### Crystals of the Cu3Au type: mean nearest-neighbour distance, Fermi velocity and density

The mean nearest-neighbour distance, Fermi velocity and density given here for 9 crystals of the Cu3Au type are calculated values (r2SCAN+D3(BJ), VASP 6.6.1). Unlike the other columns, the mean atomic mass was derived from the formula.

```json
[
  {"crystal": "MgAg3", "mean nearest-neighbour distance (Å)": 2.89, "mean Fermi velocity (×10⁵ m/s)": 12.84, "density (g/cm³)": 8.5, "mean atomic mass (u)": 87.0},
  {"crystal": "InAg3", "mean nearest-neighbour distance (Å)": 2.94, "mean Fermi velocity (×10⁵ m/s)": 12.82, "density (g/cm³)": 10.1, "mean atomic mass (u)": 109.6},
  {"crystal": "La3Mg", "mean nearest-neighbour distance (Å)": 3.60, "mean Fermi velocity (×10⁵ m/s)": 3.95, "density (g/cm³)": 5.6, "mean atomic mass (u)": 110.3},
  {"crystal": "La3Al", "mean nearest-neighbour distance (Å)": 3.50, "mean Fermi velocity (×10⁵ m/s)": 3.26, "density (g/cm³)": 6.1, "mean atomic mass (u)": 110.9},
  {"crystal": "LaIn3", "mean nearest-neighbour distance (Å)": 3.35, "mean Fermi velocity (×10⁵ m/s)": 6.13, "density (g/cm³)": 7.6, "mean atomic mass (u)": 120.8},
  {"crystal": "LuIn3", "mean nearest-neighbour distance (Å)": 3.21, "mean Fermi velocity (×10⁵ m/s)": 7.45, "density (g/cm³)": 9.2, "mean atomic mass (u)": 129.9},
  {"crystal": "Ag3Au", "mean nearest-neighbour distance (Å)": 2.88, "mean Fermi velocity (×10⁵ m/s)": 11.27, "density (g/cm³)": 12.8, "mean atomic mass (u)": 130.1},
  {"crystal": "La3In", "mean nearest-neighbour distance (Å)": 3.56, "mean Fermi velocity (×10⁵ m/s)": 2.98, "density (g/cm³)": 6.9, "mean atomic mass (u)": 132.9},
  {"crystal": "La3Sn", "mean nearest-neighbour distance (Å)": 3.54, "mean Fermi velocity (×10⁵ m/s)": 3.41, "density (g/cm³)": 7.1, "mean atomic mass (u)": 133.9}
]
```

With 3.60 Å, the mean nearest-neighbour distance of La3Mg is the largest in the set. With 2.88 Å, that of Ag3Au is the smallest. A higher density is mostly accompanied by a smaller mean nearest-neighbour distance in this table. One deviation concerns InAg3 and MgAg3: with 10.1 g/cm³ against 8.5 g/cm³, InAg3 has the higher density, yet its mean nearest-neighbour distance, 2.94 Å, is larger than the 2.89 Å of MgAg3.